The table below has 10 lanthanum vacancies in it. The columns are maximum shift of a host atom and defect formation energy. None of it is measured. It all comes from MACE-MPA-0+D3(BJ) runs in MACE.

| crystal | crystal structure | defect | max. shift of a host atom (Å) | defect formation energy (eV) |
|---|---|---|---|---|
| La2SnPbO6 | R-3 | La vacancy, cell of 29 atoms | 0.63 | 8.747 |
| LaAlO3 | I4/mcm | La vacancy, cell of 39 atoms | 0.28 | 12.198 |
| LaYAl2O6 | R32 | La vacancy, cell of 39 atoms | 0.09 | 12.746 |
| La2SO2 | P-3m1 | La vacancy, cell of 29 atoms | 0.40 | 9.545 |
| La2SeO2 | C2/m | La vacancy, +1% biaxial strain in the (10-10) plane, cell of 29 atoms | 0.38 | 9.120 |
| La4Se3O4 | Amm2 | La vacancy (site 1 of 3), cell of 32 atoms | 0.84 | 9.047 |
| LaYO3 | P3m1 | La vacancy, cell of 29 atoms | 0.78 | 11.953 |
| LaSc3N4 | Cmmm | La vacancy, cell of 31 atoms | 0.14 | 6.006 |
| LaTaO4 | Cmc2_1 | La vacancy, cell of 23 atoms | 0.96 | 12.272 |
| LaCeO3 | P3m1 | La vacancy, cell of 29 atoms | 0.63 | 3.793 |

The maximum shift of a host atom doesn't tell you much about the defect formation energy here. They aren't related in any clear way. The maximum shift of a host atom runs from 0.09 Å for the La vacancy in LaYAl2O6 up to 0.96 Å for the La vacancy in LaTaO4. We treat neutral defects only. Atoms are exchanged with the pure elements when we compute the energies.